Minimum direct gaps computed for crystals that contain nitrogen

For 15 crystals that contain nitrogen we compute the minimum direct gaps with GLLB-SC, using GPAW, and collect the results in the table below. Before these calculations, we relax the crystal structures with PBE. The column of mean atomic masses follows from the formulas and owes nothing to the calculations.

```
crystal	mean atomic mass (u)	minimum direct gap (eV)
B2PN (P3m1)	16.7	1.1
Si5GeN8 (I-4)	23.2	5.7
ZnSiN2 (R3m)	30.4	1.7
Ge2SiN4 (Cc)	32.8	4.0
Al2Ga3InN6 (Cm)	38.5	2.9
YScN2 (P4/mmm)	40.5	1.4
Al3GaIn2P2N4 (P1)	41.5	2.6
Zr5SiN8 (I-4)	42.6	3.2
Ga5InN6 (R3)	45.6	2.2
Ga2InN3 (P6_3mc)	49.4	1.2
ScInPN (P3m1)	51.2	1.7
GaInN2 (Cm)	53.1	1.1
AlGaIn6N8 (Pm)	56.1	0.6
Hf5SiN8 (I-4)	73.8	3.4
Ba3BiN (P6_3/mmc)	127.0	2.0
```

We find no clear connection between the minimum direct gap and the mean atomic mass of these crystals.